Calculations with RPBE in SIESTA were carried out for 10 crystals that contain sodium. The table gives the resulting band gaps. The crystal structures used in these calculations had previously been relaxed with PBEsol. The column for mean atomic mass is computed from the formula of each crystal and is independent of the method used.

```
crystal,band gap (eV),mean atomic mass (u)
KNaBi8I2O12 (Immm),2.021,91
NaZnSb (P4/nmm),0.000,70
NaMoO2 (R-3m),0.000,38
Na6BiSbO8 (P2),1.402,37
Na2TeO3 (Pma2),2.562,37
NaLaTi2O6 (P4/mmm),1.990,35
NaNbO3 (R3c),2.630,33
NaCrO2 (C2/m),1.795,27
NaScO2 (R-3m),4.141,25
NaLi6Sc (R-3m),0.000,14
```

The mean atomic mass and the band gap do not appear to be related in any systematic way here.

The band gaps obtained with RPBE tend to be smaller than those found by measurement.